The Fermi velocity and mean nearest-neighbour distance shown for these 13 crystals of two elements come from BLYP calculations run in SIESTA. The column of mean atomic mass is taken from the formula of each crystal.

| crystal | mean Fermi velocity (×10⁵ m/s) | mean nearest-neighbour distance (Å) | mean atomic mass (u) |
|---|---|---|---|
| TaIr3 (Cu3Au type) | 5.886 | 2.811 | 189.40 |
| HfIr (P4/mmm) | 4.171 | 2.883 | 185.36 |
| La3Sc (Imm2) | 1.894 | 3.567 | 115.42 |
| TiRu (CsCl type) | 6.159 | 2.706 | 74.47 |
| TaAl3 (Imm2) | 6.390 | 2.845 | 65.47 |
| Co3Cu (C2/m) | 2.719 | 2.502 | 60.09 |
| YMg (CsCl type) | 2.776 | 3.311 | 56.61 |
| Ti3Cu (Cu3Au type) | 1.678 | 2.835 | 51.79 |
| YMg2 (P6/mmm) | 4.085 | 3.148 | 45.84 |
| MgZn (Pmma) | 9.739 | 2.840 | 44.84 |
| TiAl3 (Imm2) | 4.878 | 2.836 | 32.20 |
| VB2 (P6/mmm) | 4.456 | 1.945 | 24.19 |
| LiMg (CsCl type) | 8.980 | 2.984 | 15.62 |

Of the crystals listed, MgZn has the highest Fermi velocity, at 9.739 ×10⁵ m/s, and Ti3Cu the lowest, at 1.678 ×10⁵ m/s. No clear link between the Fermi velocity and the mean atomic mass appears in these data.